Computed maximum zone-centre phonon frequency without LO shift and Debye temperature for crystals that contain selenium

Calculations with PBEsol in VASP 6.6.1 provided the maximum zone-centre phonon frequency without LO shift and Debye temperature of the 9 crystals that contain selenium listed here.

```
crystal              max. phonon at Γ, no LO shift (cm⁻¹)  elastic Debye temperature (K)
LiCdAgSiSe4 (I-4)                                     420                            204
Li3TaTe2Se2 (Cmm2)                                    395                            112
Al2CuSe4 (spinel)                                     307                            275
MgCd4Se5 (I-4m2)                                      295                            190
Cd3HgSeS3 (P3m1)                                      288                            191
Zn3CdSe4 (Cm)                                         216                            240
Zn2Cd3Hg3Se8 (Cmm2)                                   213                            180
Cd2HgSe3 (I-4m2)                                      183                            168
InAgSe2 (R-3m)                                        165                            197
```

A plot of the maximum zone-centre phonon frequency without LO shift against the Debye temperature would show no clear trend for this set. Of the crystals listed, LiCdAgSiSe4 has the highest maximum zone-centre phonon frequency without LO shift (420 cm⁻¹) and InAgSe2 the lowest (165 cm⁻¹).